Computed mean nearest-neighbour distance and transverse speed of sound for a set of crystals that contain phosphorus

The following table reports calculated mean nearest-neighbour distance and transverse speed of sound for 12 crystals that contain phosphorus, obtained with PBEsol in VASP 6.6.1.

| crystal | mean nearest-neighbour distance (Å) | transverse speed of sound (km/s) |
|---|---|---|
| CdPbP2 (P-4m2) | 2.561 | 2.0 |
| KNi2Sb2P2 (Immm) | 2.454 | 2.2 |
| Ga4Sb3P (Pmm2) | 2.505 | 2.5 |
| SnP (I4mm) | 2.614 | 2.7 |
| Ga2In3P5 (I-4m2) | 2.456 | 2.9 |
| Al8Sb4As3P (I-4m2) | 2.507 | 2.9 |
| AlGa2As2P (Cm) | 2.392 | 3.2 |
| Al4SbAsP2 (P-42m) | 2.438 | 3.4 |
| Al4AsP3 (Pm) | 2.378 | 4.0 |
| Al2GaBP2N2 (Pm) | 1.868 | 4.6 |
| BPO4 (I-4) | 1.478 | 4.7 |
| B4AsP3 (I-42m) | 1.969 | 6.5 |

For the majority of entries, a crystal whose mean nearest-neighbour distance is larger than that of another has a lower transverse speed of sound. Comparing Al8Sb4As3P and KNi2Sb2P2 shows a deviation from this behaviour, since Al8Sb4As3P combines a larger mean nearest-neighbour distance (2.507 Å against 2.454 Å) with a transverse speed of sound that is higher (2.9 km/s against 2.2 km/s). The 3 crystals that contain boron have a mean transverse speed of sound of 5.3 km/s, compared with 2.9 km/s for the remaining crystals. Whether all of these crystals can actually be made is not something these calculations can show, and some are known only on paper.